Here you find 9 crystals that contain zirconium with their density and mean nearest-neighbour distance, each calculated with SCAN+rVV10 in VASP 6.6.1.

```
crystal    structure  density (g/cm³)  mean nearest-neighbour distance (Å)
Zr2Hf2C3N       R-3m              9.9                                2.280
ZrO2        P4_2/nmc              6.1                                2.076
ZrHf3S8        P-3m1              5.5                                2.533
ZrO2        P4_2/mnm              5.3                                2.098
ZrO2        I4_1/amd              4.8                                2.069
ZrTiO4         I-4m2              4.4                                1.981
Zr3HfS8        P-3m1              4.3                                2.544
Zr2N2O        I4/mmm              4.2                                2.038
ZrS2       CdI2 type              3.7                                2.564
```

The mean nearest-neighbour distance and the density show no clear relation in this table.